For 17 point defects in crystals that contain germanium we calculated defect formation energy, outward shift of the neighbours and maximum shift of a host atom with rev-vdW-DF2, using VASP, and collected the results in the table.

```json
[
  {"crystal": "GeSb2S4", "crystal structure": "R3m", "defect": "S vacancy (site 1 of 4), cell of 27 atoms", "defect formation energy (eV)": 1.827, "mean outward shift of neighbours (Å)": 0.10, "max. shift of a host atom (Å)": 0.878},
  {"crystal": "GeSe", "crystal structure": "R3m", "defect": "Se vacancy, cell of 31 atoms", "defect formation energy (eV)": 1.601, "mean outward shift of neighbours (Å)": -0.11, "max. shift of a host atom (Å)": 0.701},
  {"crystal": "Sc2Ge2Te5", "crystal structure": "P-3m1", "defect": "Te-on-Sc antisite, cell of 36 atoms", "defect formation energy (eV)": 3.137, "mean outward shift of neighbours (Å)": 0.19, "max. shift of a host atom (Å)": 0.387},
  {"crystal": "Ge3SnS4", "crystal structure": "Pm", "defect": "S vacancy (site 1 of 4), cell of 31 atoms", "defect formation energy (eV)": 2.143, "mean outward shift of neighbours (Å)": -0.31, "max. shift of a host atom (Å)": 0.340},
  {"crystal": "GaGe2SbTe5", "crystal structure": "P3m1", "defect": "Te vacancy (next to 3 Ga), cell of 35 atoms", "defect formation energy (eV)": 0.997, "mean outward shift of neighbours (Å)": 0.30, "max. shift of a host atom (Å)": 0.305},
  {"crystal": "GeSb2Se4", "crystal structure": "–", "defect": "Se-on-Ge antisite, sheet, cell of 28 atoms", "defect formation energy (eV)": 1.082, "mean outward shift of neighbours (Å)": 0.29, "max. shift of a host atom (Å)": 0.300},
  {"crystal": "GeBi2Te4", "crystal structure": "R-3m", "defect": "Bi vacancy, cell of 27 atoms", "defect formation energy (eV)": 2.180, "mean outward shift of neighbours (Å)": -0.04, "max. shift of a host atom (Å)": 0.253},
  {"crystal": "YGe2SbTe5", "crystal structure": "P3m1", "defect": "Te-on-Sb antisite, cell of 36 atoms", "defect formation energy (eV)": 1.087, "mean outward shift of neighbours (Å)": 0.10, "max. shift of a host atom (Å)": 0.222},
  {"crystal": "Ge2SnTe2Se", "crystal structure": "P3m1", "defect": "Se vacancy, cell of 23 atoms", "defect formation energy (eV)": 2.359, "mean outward shift of neighbours (Å)": -0.12, "max. shift of a host atom (Å)": 0.208},
  {"crystal": "GeSnTeS", "crystal structure": "R3m", "defect": "Ge-on-Sn antisite, cell of 28 atoms", "defect formation energy (eV)": 0.471, "mean outward shift of neighbours (Å)": -0.16, "max. shift of a host atom (Å)": 0.170},
  {"crystal": "GeBi4Te7", "crystal structure": "P-3m1", "defect": "Bi vacancy (site 2 of 2), cell of 35 atoms", "defect formation energy (eV)": 2.627, "mean outward shift of neighbours (Å)": -0.11, "max. shift of a host atom (Å)": 0.167},
  {"crystal": "Ge2BiSb3Te8", "crystal structure": "Pm", "defect": "Sb-on-Ge antisite (site 1 of 2), cell of 28 atoms", "defect formation energy (eV)": 0.350, "mean outward shift of neighbours (Å)": 0.10, "max. shift of a host atom (Å)": 0.135},
  {"crystal": "GeBiSbTe4", "crystal structure": "R3m", "defect": "Te-on-Sb antisite, cell of 28 atoms", "defect formation energy (eV)": 0.890, "mean outward shift of neighbours (Å)": 0.04, "max. shift of a host atom (Å)": 0.101},
  {"crystal": "Ge2Sb2Te5", "crystal structure": "P-3m1", "defect": "Sb-on-Te antisite (next to 6 Ge), cell of 36 atoms", "defect formation energy (eV)": 0.680, "mean outward shift of neighbours (Å)": -0.08, "max. shift of a host atom (Å)": 0.084},
  {"crystal": "Ge2SbAsTe5", "crystal structure": "P3m1", "defect": "As-on-Ge antisite (site 2 of 2), cell of 36 atoms", "defect formation energy (eV)": 0.670, "mean outward shift of neighbours (Å)": -0.02, "max. shift of a host atom (Å)": 0.072},
  {"crystal": "GeBi2Sb2Te7", "crystal structure": "P-3m1", "defect": "Bi-on-Sb antisite, cell of 36 atoms", "defect formation energy (eV)": -0.239, "mean outward shift of neighbours (Å)": 0.05, "max. shift of a host atom (Å)": 0.072},
  {"crystal": "GeSnO2", "crystal structure": "P4/nmm", "defect": "Ge-on-Sn antisite, −0.75% biaxial strain in the (001) plane, cell of 32 atoms", "defect formation energy (eV)": 0.376, "mean outward shift of neighbours (Å)": -0.06, "max. shift of a host atom (Å)": 0.062}
]
```

The maximum shift of a host atom ranges from 0.062 Å for the Ge-on-Sn antisite in GeSnO2 up to 0.878 Å for the S vacancy in GeSb2S4. Crystals with a higher defect formation energy mostly have a larger maximum shift of a host atom as well. The Bi vacancy in GeBi4Te7 and the Te vacancy in GaGe2SbTe5 go against this. The defect formation energy is 2.627 eV for the Bi vacancy in GeBi4Te7 and 0.997 eV for the Te vacancy in GaGe2SbTe5, while the maximum shift of a host atom is 0.167 Å for the Bi vacancy in GeBi4Te7 and 0.305 Å for the Te vacancy in GaGe2SbTe5, so the Bi vacancy in GeBi4Te7 has the smaller maximum shift of a host atom despite its higher defect formation energy. A mean maximum shift of a host atom of 0.181 Å holds for the 12 crystals that contain tellurium, compared with 0.456 Å for the others. The defect energies are for neutral defects, with atoms exchanged with the pure elements.